**Volume per atom, formation energy, elastic constant C11 and Young's modulus for a set of crystals of three elements**

Here we compare 9 crystals of three elements. For each one the table gives the volume per atom, formation energy, elastic constant C11 and Young's modulus. The values come from PBE calculations in GPAW 26.7.0.

| crystal | volume per atom (Å³) | formation energy (eV/atom) | C11 (GPa) | Young's modulus (GPa) |
|---|---|---|---|---|
| MoSiC2 (P6_3mc) | 11.742 | 0.29 | 344.88 | 224.14 |
| LiCrRu2 (Heusler) | 12.391 | 0.11 | 297.59 | 199.68 |
| YAsO4 (I4_1/amd) | 13.515 | -2.35 | 212.37 | 141.94 |
| Al2CoCu (Heusler) | 12.487 | -0.36 | 184.95 | 165.60 |
| ZrSiTe (P4/nmm) | 22.780 | -0.82 | 173.97 | 82.50 |
| In2CS (R3m) | 21.448 | 0.23 | 123.53 | 74.35 |
| Li2LaIn (Heusler) | 22.657 | -0.33 | 74.69 | 65.73 |
| K2IBr (P4/mmm) | 36.717 | -1.65 | 36.03 | 14.41 |
| Na3AsSe4 (P-42_1c) | 25.772 | -0.70 | 33.25 | 19.39 |

The Young's modulus of MoSiC2 is 224.14 GPa. This is the highest value here. The lowest value belongs to K2IBr, at 14.41 GPa. The Young's modulus and the elastic constant C11 tend to rise together. A higher Young's modulus usually goes with a higher elastic constant C11. YAsO4 has a Young's modulus of 141.94 GPa and an elastic constant C11 of 212.37 GPa. Al2CoCu has a higher Young's modulus, 165.60 GPa. Its elastic constant C11, 184.95 GPa, is nonetheless lower. This pair goes against the trend.